### Computed substitution energy, maximum atomic spin moment and density of states near the Fermi level of selected point defects in crystals that contain iron

The table below gives the substitution energy, maximum atomic spin moment and density of states near the Fermi level of 10 point defects in crystals that contain iron. All values were calculated with r2SCAN in VASP.

| crystal | crystal structure | defect | substitution energy (eV) | max. spin moment of an atom (μB) | DOS within 0.4 eV of the Fermi level (states/eV per atom) |
|---|---|---|---|---|---|
| Sr2TiFeO6 | Fm-3m | Ba-doped, cell of 40 atoms | 0.4 | 3.4 | 0.2 |
| FeNi4Pd2Pt | P4mm | Ir-doped, cell of 32 atoms | 0.6 | 3.3 | 0.9 |
| FeNi3 | Cu3Au type | Nb-doped, cell of 32 atoms | 0.0 | 3.3 | 0.6 |
| FeCo2Si | Heusler | Ru-doped, cell of 32 atoms | 0.1 | 3.1 | 0.3 |
| FeCo | CsCl type | As-doped, cell of 32 atoms | 0.4 | 3.1 | 0.5 |
| Fe | fcc | Cd-doped, cell of 27 atoms | 1.2 | 2.9 | 0.9 |
| GaFe3 | Fm-3m | Ni-doped, cell of 32 atoms | 0.3 | 2.7 | 0.8 |
| Fe6Ge2B | P-62m | Pb-doped, cell of 27 atoms | 2.4 | 2.6 | 0.5 |
| Fe2B | I4/mcm | Co-doped, cell of 24 atoms | 0.0 | 2.5 | 0.5 |
| FeSi | CsCl type | Co-doped, cell of 32 atoms | 0.0 | 0.9 | 0.2 |

No crystal in the table exceeds the maximum atomic spin moment of Ba-doped Sr2TiFeO6, which is 3.4 μB, and none falls below that of Co-doped FeSi, which is 0.9 μB. We see no clear connection between the substitution energy and the maximum atomic spin moment of these crystals.

We treat the defects as neutral, and the energies given are for exchange of atoms with the pure elements.